# Calculated electron affinity, effective electron mass and band gap of single layers

For 7 single layers, the table gives the electron affinity, effective electron mass and band gap. These are calculated values, obtained with HSE06 in VASP.

```
crystal    electron affinity (eV)  electron mass (mₑ)  band gap (eV)
Ge2Bi2S5                     5.02               0.160            1.2
Ge2Bi2Te5                    4.10               0.099            1.3
InSiTeS2                     4.07               0.522            2.3
InI3                         4.20               1.337            2.9
InSiS3                       4.02               0.273            2.9
InBr3                        3.96               0.610            4.2
InCl3                        3.78               0.732            5.4
```

The band gap and the electron affinity tend to move in opposite directions, so a larger band gap usually comes with a smaller electron affinity. One exception is InI3, with a band gap of 2.9 eV and an electron affinity of 4.20 eV, compared with InSiTeS2, with a band gap of 2.3 eV and an electron affinity of 4.07 eV. Its band gap is larger, but its electron affinity is larger.